This table shows the effective hole mass and formation energy of 9 crystals that contain indium. None of the values is measured: all were calculated in the unnamed code with r2SCAN.

| crystal | structure | hole mass (mₑ) | formation energy (eV/atom) |
|---|---|---|---|
| Ga2In2SbP3 | Cmm2 | 0.122 | -0.318 |
| Al5Ga6InSb9As3 | Cm | 0.124 | -0.299 |
| AlGaInAs3 | Imm2 | 0.147 | -0.478 |
| Al3InSb3As | R3m | 0.189 | -0.309 |
| Al2GaInP4 | P-4m2 | 0.293 | -0.584 |
| Al2GaIn3N6 | P31m | 0.427 | -0.591 |
| In3TlS4 | I-42m | 0.477 | -0.413 |
| Sc4AlGaIn4N10 | Pm | 0.782 | -0.938 |
| Sc3Ga4InO12 | C2/m | 1.618 | -2.711 |

The effective hole mass and the formation energy tend to move in opposite directions: where the effective hole mass is larger, the formation energy is mostly lower. An exception is In3TlS4. Its effective hole mass (0.477 mₑ) is larger than that of Al2GaInP4 (0.293 mₑ), while its formation energy (-0.413 eV/atom) is higher than that of Al2GaInP4 (-0.584 eV/atom).